The values in the table are computed ones: the degrees of spin polarisation near the Fermi level of 12 crystals of four elements, from vdW-DF-C09 runs in SIESTA. Before these calculations, the structures had already been relaxed with PBEsol. The mean atomic mass is included for reference and is simply worked out from the formula of each crystal.

```json
[
  {"crystal": "NbCrSi3C5 (P3m1)", "mean atomic mass (u)": 28.9, "degree of spin polarisation (%)": 18.61},
  {"crystal": "MgCdCo2O4 (R3m)", "mean atomic mass (u)": 39.8, "degree of spin polarisation (%)": 76.21},
  {"crystal": "ZrVSiC (R3m)", "mean atomic mass (u)": 45.6, "degree of spin polarisation (%)": 0.32},
  {"crystal": "ZnCuSn2O6 (R3)", "mean atomic mass (u)": 46.2, "degree of spin polarisation (%)": 99.61},
  {"crystal": "La2ScFeO6 (P4/mmm)", "mean atomic mass (u)": 47.5, "degree of spin polarisation (%)": 77.59},
  {"crystal": "La2TiCoO6 (Fm-3m)", "mean atomic mass (u)": 48.1, "degree of spin polarisation (%)": 99.01},
  {"crystal": "FeRuSb2O6 (R3)", "mean atomic mass (u)": 49.6, "degree of spin polarisation (%)": 29.34},
  {"crystal": "Ba2NbFeO6 (P4/mmm)", "mean atomic mass (u)": 51.9, "degree of spin polarisation (%)": 44.47},
  {"crystal": "FeRuBi2O6 (R3)", "mean atomic mass (u)": 67.1, "degree of spin polarisation (%)": 27.16},
  {"crystal": "HfVSiC (R3m)", "mean atomic mass (u)": 67.4, "degree of spin polarisation (%)": 0.00},
  {"crystal": "MnFeCoPd (P4mm)", "mean atomic mass (u)": 69.0, "degree of spin polarisation (%)": 39.02},
  {"crystal": "FeCo3Ni3Pt (P-4m2)", "mean atomic mass (u)": 75.5, "degree of spin polarisation (%)": 59.15}
]
```

The degree of spin polarisation near the Fermi level spans the range from 0.00 % for HfVSiC to 99.61 % for ZnCuSn2O6. For this set of crystals there is no obvious connection between the mean atomic mass and the degree of spin polarisation near the Fermi level. The 3 crystals that contain silicon have a mean degree of spin polarisation near the Fermi level of 6.31 %, the others one of 61.28 %. The mean atomic mass of ZrVSiC (45.6 u) is very close to that of ZnCuSn2O6 (46.2 u), while the degree of spin polarisation near the Fermi level is clearly different: 0.32 % for ZrVSiC and 99.61 % for ZnCuSn2O6.